Computed electron affinity and ionisation energy of selected films with (11-20) faces

For 7 films with (11-20) faces, the electron affinity and ionisation energy were calculated with revPBE using GPAW. The results are given in the table. The structures used in these calculations had previously been relaxed with PBE.

```
crystal            crystal structure   film  electron affinity (eV)  ionisation energy (eV)
Ag2BrCl(11-20)                  R-3m  8.1 Å                   4.419                    5.66
Zr2Rh2BiSb(11-20)                R3m  9.0 Å                   3.617                    3.86
YAuS2(11-20)                    P3m1  6.6 Å                   3.251                    3.86
MgSnBi2(11-20)                   R3m  4.8 Å                   3.766                    4.44
FeCuSeO(11-20)                  P3m1  5.2 Å                   4.611                    4.72
GaInP2(11-20)                   P3m1  6.1 Å                   4.269                    5.46
BN(11-20)                   wurtzite  3.8 Å                   3.852                    6.08
```

In general, the electron affinity is larger where the ionisation energy is higher. One deviation concerns BN(11-20) and FeCuSeO(11-20): with 6.08 eV against 4.72 eV, BN(11-20) has the higher ionisation energy, yet its electron affinity, 3.852 eV, is smaller than the 4.611 eV of FeCuSeO(11-20). With 4.611 eV, the electron affinity of FeCuSeO(11-20) is the largest in the set. With 3.251 eV, that of YAuS2(11-20) is the smallest.